The minimum direct gaps shown in the table for 13 crystals that contain mercury are not measured but computed, using mBJ as implemented in VASP 6.6.1. The structures used here were not relaxed with the same method but had been relaxed beforehand with PBE. The mean atomic mass given in the table is not a result of the calculations but follows directly from the chemical formula.

```
crystal      structure  mean atomic mass (u)  minimum direct gap (eV)
Mg2HgO3           Immm                  49.5                     2.43
Zn3HgS4           P3m1                  65.6                     1.99
HgSiO3            C2/m                  55.3                     1.66
K2TiHgTe4        I-42m                 104.6                     1.63
Zn2Cd5HgSe8       P3m1                  95.3                     1.28
Cd2HgSe3          Imm2                 110.4                     1.15
CuAgHgI4          P222                 125.7                     1.00
Cd2HgTe3          Imm2                 134.7                     1.00
Hg3SiO5         P4/nmm                  78.9                     0.83
CdHgSeS           P3m1                 106.0                     0.79
CdHgTeSe          Pmm2                 129.9                     0.64
ZnHg2Te3          Imm2                 141.6                     0.53
Hg3SeS2           P3m1                 124.1                     0.24
```

Of all the crystals in the table, Mg2HgO3 has the largest minimum direct gap, at 2.43 eV, whereas Hg3SeS2 has the smallest minimum direct gap, at 0.24 eV. On the whole, the minimum direct gap and the mean atomic mass move in opposite directions: where the minimum direct gap is larger, the mean atomic mass is mostly lower, with some exceptions. Cd2HgSe3 and Hg3SiO5 run against this tendency. Cd2HgSe3 has the larger minimum direct gap (1.15 eV against 0.83 eV), while its mean atomic mass of 110.4 u is higher than the 78.9 u of Hg3SiO5. A close similarity in minimum direct gap does not guarantee one in mean atomic mass. HgSiO3 (1.66 eV) and K2TiHgTe4 (1.63 eV) are a case in point, with a mean atomic mass of 55.3 u and 104.6 u.